This table brings together 6 crystals of space group Fm-3m that contain oxygen and their density and lattice parameter a. The numbers come from rVV10 calculations run in the unnamed code. The mean atomic mass is included for reference and follows from the formula alone.

```
crystal,mean atomic mass (u),density (g/cm³),a (Å)
KCa2OsO6,41,4.46,8.4497
Ba2ZrSnO6,58,6.46,8.4210
Ca2AgOsO6,47,5.67,8.2211
NaCa2OsO6,39,5.05,8.0007
Ca2CuOsO6,43,5.87,7.8635
Ca2LiOsO6,37,5.42,7.7032
```

Looking down the density column, the largest value belongs to Ba2ZrSnO6 (6.46 g/cm³) and the smallest to KCa2OsO6 (4.46 g/cm³). If you sort the crystals by mean atomic mass, the density generally climbs along with it, if not at every single step. KCa2OsO6 goes against this: its mean atomic mass is higher than that of Ca2LiOsO6 (41 u against 37 u), yet its density is lower (4.46 g/cm³ against 5.42 g/cm³). The heavier atoms of KCa2OsO6 would suggest a higher density, yet it is less dense than Ca2LiOsO6. The explanation lies in the volume per atom: 15.1 Å³ for KCa2OsO6 and 11.4 Å³ for Ca2LiOsO6. As density is mean atomic mass over volume per atom, the larger volume decides the outcome.